Results for crystals that contain titanium: transverse speed of sound, longitudinal speed of sound, maximum zone-centre phonon frequency without LO shift and density

We calculate the transverse speed of sound, longitudinal speed of sound, maximum zone-centre phonon frequency without LO shift and density of 15 crystals that contain titanium with MACE-MPA-0, using MACE, and collect the values in the table below.

<table>
<tr><th>crystal</th><th>transverse speed of sound (km/s)</th><th>longitudinal speed of sound (km/s)</th><th>max. phonon at Γ, no LO shift (cm⁻¹)</th><th>density (g/cm³)</th></tr>
<tr><td>BaTiSe3 (cubic perovskite)</td><td>2.0</td><td>3.822</td><td>129.62</td><td>5.4</td></tr>
<tr><td>TiTaMo2 (Cmm2)</td><td>2.5</td><td>5.247</td><td>211.37</td><td>10.5</td></tr>
<tr><td>TiCdNiCu (P4mm)</td><td>2.3</td><td>4.480</td><td>232.26</td><td>7.8</td></tr>
<tr><td>TiNbRu4 (F-43m)</td><td>2.2</td><td>5.473</td><td>313.13</td><td>9.7</td></tr>
<tr><td>TiAl2Mo (Pmmm)</td><td>3.1</td><td>6.783</td><td>344.28</td><td>5.3</td></tr>
<tr><td>TiAl4Mo (Amm2)</td><td>3.6</td><td>6.974</td><td>345.06</td><td>4.5</td></tr>
<tr><td>TiAlNi4 (F-43m)</td><td>3.2</td><td>6.056</td><td>374.08</td><td>7.0</td></tr>
<tr><td>ZrTi2MoSi4 (C2/m)</td><td>3.3</td><td>6.475</td><td>391.29</td><td>5.1</td></tr>
<tr><td>TiTa2NbSi8 (Pmm2)</td><td>3.8</td><td>6.585</td><td>412.01</td><td>6.9</td></tr>
<tr><td>TiNbV2Si8 (Pmm2)</td><td>4.5</td><td>7.578</td><td>420.74</td><td>4.7</td></tr>
<tr><td>TiCdSO2 (P4/mmm)</td><td>3.4</td><td>6.193</td><td>438.27</td><td>5.0</td></tr>
<tr><td>Ti2NbN3 (P-3m1)</td><td>4.7</td><td>8.496</td><td>551.25</td><td>6.4</td></tr>
<tr><td>TiNbN2 (Imma)</td><td>4.2</td><td>8.051</td><td>575.45</td><td>6.8</td></tr>
<tr><td>Mg4TiSnO8 (F-43m)</td><td>4.1</td><td>7.596</td><td>707.94</td><td>4.1</td></tr>
<tr><td>HfTi2MoO8 (C2/m)</td><td>3.8</td><td>7.377</td><td>734.22</td><td>5.9</td></tr>
</table>

In general, the longitudinal speed of sound rises with the transverse speed of sound, although not in every case. TiCdSO2 departs from this tendency: its transverse speed of sound is higher than that of TiAl2Mo (3.4 km/s against 3.1 km/s), yet its longitudinal speed of sound is lower (6.193 km/s against 6.783 km/s). Averaged over the 5 crystals that contain niobium, the transverse speed of sound is 3.9 km/s, compared with 3.1 km/s for the rest. Of all entries, Ti2NbN3 reaches the highest transverse speed of sound (4.7 km/s), while BaTiSe3 shows the lowest (2.0 km/s).

These results do not establish that every crystal listed can be synthesised. Some are known only as calculated structures.